Below are the work function, density of states near the Fermi level and surface energy for 10 films with (100) faces. I obtained every value from PBE calculations run in GPAW.

| crystal | crystal structure | film | work function (eV) | DOS within 0.2 eV of the Fermi level (states/eV per atom) | surface energy (J/m²) |
|---|---|---|---|---|---|
| ZnAuGe2(100) | Pmn2_1 | 6.0 Å | 4.38 | 0.34 | 0.281 |
| GaBi(100) | P4/nmm | 4.7 Å | 4.08 | 0.29 | 0.330 |
| Ag(100) | C2/m | 10.3 Å | 4.22 | 0.28 | 0.886 |
| PtIrO4(100) | P-42_1m | 9.1 Å | 6.64 | 0.61 | 1.395 |
| NiPdSi2(100) | Pmn2_1 | 6.8 Å | 4.62 | 0.40 | 1.489 |
| WMoSi4(100) | Cmmm | 4.6 Å | 4.28 | 0.73 | 2.166 |
| HfCoNiSi2(100) | I-4m2 | 7.5 Å | 4.43 | 0.77 | 2.296 |
| ZrHf3N4(100) | Imm2 | 4.7 Å | 3.75 | 0.66 | 2.490 |
| FeCo(100) | C2/m | 16.9 Å | 4.04 | 0.88 | 2.526 |
| NbW2Mo2(100) | C2/m | 6.5 Å | 4.28 | 1.01 | 3.478 |

Of the crystals in the table, NbW2Mo2(100) has the highest surface energy (3.478 J/m²) and ZnAuGe2(100) the lowest surface energy (0.281 J/m²). On the whole, a higher density of states near the Fermi level is mostly found in the crystals whose surface energy is higher. I note an exception in Ag(100) compared with ZnAuGe2(100): its surface energy is higher (0.886 J/m² versus 0.281 J/m²), while its density of states near the Fermi level is lower (0.28 states/eV per atom versus 0.34 states/eV per atom).